Computed minimum direct gap, density, effective hole mass and effective electron mass of selected crystals of three elements

For 6 crystals of three elements, the minimum direct gap, density, effective hole mass and effective electron mass were calculated with rev-vdW-DF2, using VASP, and are summarised in the table.

```
crystal    structure  minimum direct gap (eV)  density (g/cm³)  hole mass (mₑ)  electron mass (mₑ)
InBN2           Pmmn                    0.560              5.6             0.3                0.24
Ba2Bi2Se5      P-3m1                    0.449              6.3             0.5                0.22
ZnPb2O3         P4mm                    1.601              8.1             0.8                0.60
ZnGe2O3         P4mm                    1.481              4.8             1.0                0.53
Zn2GeO3         P3m1                    1.059              5.2             1.9                0.28
HfCdCl6         R-3m                    3.709              3.0             3.8                1.29
```

For ZnPb2O3, a density of 8.1 g/cm³ is obtained, the highest in the table. The lowest, 3.0 g/cm³, is obtained for HfCdCl6. A higher density mostly goes with a smaller effective hole mass. The tendency does not hold for ZnPb2O3 compared with InBN2. With density values of 8.1 g/cm³ and 5.6 g/cm³, their effective hole masses are 0.8 mₑ and 0.3 mₑ, so the effective hole mass of ZnPb2O3 is larger.